Calculated with PBE+D3(BJ) in the unnamed plane-wave code, the mean nearest-neighbour distance and density of 9 crystals of space group P1 are set out below. The column of mean atomic mass follows directly from each formula rather than from the calculations.

| crystal | mean nearest-neighbour distance (Å) | density (g/cm³) | mean atomic mass (u) |
|---|---|---|---|
| Si2Se3S | 2.2218 | 3.412 | 54.2 |
| SbI3Cl5F3 | 2.2493 | 3.362 | 61.4 |
| Nb2Br3Cl5 | 2.4386 | 3.812 | 60.3 |
| Nb3W5Se8S8 | 2.4567 | 7.543 | 86.9 |
| TaNbBr5Cl3 | 2.4761 | 4.733 | 78.0 |
| GaIn2Se3 | 2.5290 | 5.372 | 89.4 |
| Te7Se5 | 2.6438 | 6.179 | 107.3 |
| Sb4Te3SeS2 | 2.7809 | 5.946 | 101.3 |
| Sb4Te3Se2S | 2.8447 | 6.145 | 106.0 |

The mean nearest-neighbour distance ranges from 2.2218 Å for Si2Se3S to 2.8447 Å for Sb4Te3Se2S. The mean nearest-neighbour distances and mean atomic masses broadly rise together: crystals with a larger mean nearest-neighbour distance mostly show a higher mean atomic mass. Nb2Br3Cl5 is an exception: its mean nearest-neighbour distance is larger than that of SbI3Cl5F3 (2.4386 Å against 2.2493 Å), yet its mean atomic mass is lower (60.3 u against 61.4 u). Compare Nb2Br3Cl5 and Nb3W5Se8S8: the mean nearest-neighbour distance differs little (2.4386 Å against 2.4567 Å), while the mean atomic mass differs markedly (60.3 u against 86.9 u).